Crystals of two elements: calculated elastic constant C11 and Young's modulus

We have now completed PET-OMat-S calculations in UPET for 15 crystals of two elements, and the table below gives the resulting elastic constant C11 and Young's modulus for each of them.

| crystal | C11 (GPa) | Young's modulus (GPa) |
|---|---|---|
| GeC7 (P-43m) | 640.3 | 657.7 |
| Co5Ru3 (P-6m2) | 394.8 | 293.7 |
| Ti2N (P-31m) | 333.6 | 262.7 |
| MnAl (P4/mmm) | 299.5 | 224.2 |
| EuB6 (Pm-3m) | 410.9 | 217.8 |
| FeNi2 (I4/mmm) | 315.9 | 214.1 |
| CoCu (NiAs type) | 288.4 | 180.0 |
| Si11Ge (R3) | 174.2 | 147.8 |
| NiMo2 (I4/mmm) | 288.9 | 136.8 |
| TaPd3 (Cu3Au type) | 231.0 | 109.9 |
| Ti3Ag (Cu3Au type) | 126.5 | 70.4 |
| CdO (wurtzite) | 123.8 | 62.0 |
| GaH3 (Fd-3m) | 58.5 | 61.4 |
| Ru3Si2 (P-6m2) | 270.2 | 42.9 |
| CaAg (CsCl type) | 49.6 | 37.2 |

As the elastic constant C11 becomes higher, the Young's modulus generally becomes higher as well, though a few crystals may depart from this pattern. This tendency does not hold everywhere. Ru3Si2 has a higher elastic constant C11 than Ti3Ag (270.2 GPa against 126.5 GPa), yet its Young's modulus of 42.9 GPa is lower than the 70.4 GPa of Ti3Ag.